### Change in volume per atom and maximum atomic spin moment computed for a set of point defects in crystals that contain zinc

We report the change in volume per atom and maximum atomic spin moment of 12 point defects in crystals that contain zinc. All values were computed with PBEsol in Quantum ESPRESSO.

```
crystal    crystal structure                                                                defect  change in volume (%)  max. spin moment of an atom (μB)
TiZnPd2               P4/mmm                                                                25% Mn                 -0.87                             3.876
MnZn               CsCl type                                                              12.5% Ni                 -1.41                             2.808
Mn2ZnS4               spinel                                            Ga-doped, cell of 28 atoms                 -0.03                             1.856
MgZnO2                   R3m                                            Ni-doped, cell of 32 atoms                 -0.20                             1.458
ZnRu2Si               P4/mmm                                                                25% Fe                 -2.39                             1.457
MgZn4O5                  R3m                                                                 20% N                  1.71                             0.648
CaZn3O4                 Amm2                                                               12.5% N                  1.30                             0.571
ZnIn4CdO8              F-43m                                                               6.25% N                  0.39                             0.483
MgZnGeO4                Imma                                             N-doped, cell of 28 atoms                  0.34                             0.391
ScZnGaO4                 R3m                                             P-doped, cell of 28 atoms                  4.50                             0.282
ZnO              zinc blende                                                                3.7% N                 -0.04                             0.270
ZnSiN2                   R3m  Ge-doped, −1.2% biaxial strain in the (0001) plane, cell of 28 atoms                  3.51                             0.134
```

In most cases, the crystals with a larger maximum atomic spin moment have a smaller change in volume per atom. MgZn4O5 with 20% N and ZnO with 3.7% N form an exception. MgZn4O5 with 20% N leads in maximum atomic spin moment, with 0.648 μB against 0.270 μB. Its change in volume per atom is larger nonetheless, with 1.71 % against -0.04 %. Among these crystals, the change in volume per atom is largest for P-doped ScZnGaO4 (4.50 %). It is smallest for ZnRu2Si with 25% Fe (-2.39 %).